Comparison of films with (10-10) faces by surface energy and mean nearest-neighbour distance

The surface energy and mean nearest-neighbour distance of 10 films with (10-10) faces follow, all computed in UPET 0.3.1 with PET-MAD-S 1.6.

| crystal | crystal structure | film | surface energy (J/m²) | mean nearest-neighbour distance (Å) |
|---|---|---|---|---|
| BN(10-10) | wurtzite | 8.8 Å | 2.17 | 1.4947 |
| Sc2VN3(10-10) | P-3m1 | 13.3 Å | 2.68 | 2.0688 |
| Hf2TiN3(10-10) | P-3m1 | 10.9 Å | 2.81 | 2.1081 |
| GaAs(10-10) | wurtzite | 10.6 Å | 0.59 | 2.4187 |
| AlGa3In2As6(10-10) | P31m | 6.1 Å | 0.60 | 2.4672 |
| PtAs(10-10) | NiAs type | 10.1 Å | 0.67 | 2.5715 |
| IrTe2(10-10) | CdI2 type | 10.2 Å | 0.73 | 2.6094 |
| GaSb(10-10) | wurtzite | 14.9 Å | 0.49 | 2.6343 |
| HfRe2(10-10) | P6_3/mmc | 13.6 Å | 3.09 | 2.6846 |
| ScInTe2(10-10) | R-3m | 10.8 Å | 0.65 | 2.8867 |

Sorted by surface energy, the crystals show no clear pattern in mean nearest-neighbour distance.